Calculated values of the minimum optical phonon frequency and maximum zone-centre phonon frequency without LO shift are reported here for 8 crystals of space group I-4m2 that contain selenium. All calculations were carried out in CP2K at the LDA level.

| crystal | min. optical phonon at Γ (cm⁻¹) | max. phonon at Γ, no LO shift (cm⁻¹) |
|---|---|---|
| SnBiSbSe4 | −105.3 | 138.5 |
| Hg5TeSe4 | 15.9 | 173.9 |
| Bi2AsSeCl | −77.4 | 221.3 |
| Sc2TeSe2 | 29.8 | 301.7 |
| In2CuPSe2 | 49.0 | 320.1 |
| Ga2CuPSe2 | 61.9 | 362.8 |
| Al2CuPSe2 | 66.4 | 439.9 |
| ScBSe3 | 38.3 | 607.9 |

For Al2CuPSe2 a minimum optical phonon frequency of 66.4 cm⁻¹ was obtained, the highest in the set, and for SnBiSbSe4 one of −105.3 cm⁻¹, the lowest. A tendency is seen for the minimum optical phonon frequency to rise with the maximum zone-centre phonon frequency without LO shift: a higher maximum zone-centre phonon frequency without LO shift mostly goes with a higher minimum optical phonon frequency. Against the trend, a higher maximum zone-centre phonon frequency without LO shift is found for ScBSe3 than for Ga2CuPSe2 (607.9 cm⁻¹ and 362.8 cm⁻¹), whereas the minimum optical phonon frequency of ScBSe3 is lower: 38.3 cm⁻¹, compared with 61.9 cm⁻¹. Where a phonon frequency in the table is negative, it is imaginary, and the structure is thereby shown not to be stable in this form.